### Elastic constant C33, formation energy, longitudinal speed of sound and Poisson's ratio across a set of crystals that contain tin

Here are the elastic constant C33, formation energy, longitudinal speed of sound and Poisson's ratio I got for 10 crystals that contain tin. All values were calculated in MACE with MACE-MPA-0.

```
crystal              C33 (GPa)  formation energy (eV/atom)  longitudinal speed of sound (km/s)  Poisson's ratio
Si9Sn5 (R3m)               122                       0.148                                 5.3             0.33
CuSnP2 (I-42d)              89                      -0.030                                 4.5             0.34
Si6SnPb (R3m)               93                       0.212                                 4.7             0.33
Mg2Zn2Ge3SnO12 (R3)        239                      -1.970                                 6.7             0.31
Ge2SnC3 (P3m1)             276                       0.618                                 6.2             0.29
Ta3SnTe6 (P6_3/mcm)         39                      -0.266                                 2.8             0.24
Be2SiSnP4 (I-4)            119                      -0.305                                 6.5             0.25
LiLaSn2O6 (P4/mmm)         263                      -2.189                                 6.5             0.29
SnPb6Se7 (I4/mmm)           99                      -0.554                                 3.1             0.29
CdSnAs2 (I-42d)             55                      -0.134                                 3.5             0.36
```

Crystals with a higher longitudinal speed of sound mostly had a higher elastic constant C33 as well. One exception was CuSnP2: its longitudinal speed of sound was higher than that of SnPb6Se7 (4.5 km/s against 3.1 km/s), yet its elastic constant C33 was lower (89 GPa against 99 GPa). The elastic constant C33 ranged from 39 GPa for Ta3SnTe6 up to 276 GPa for Ge2SnC3.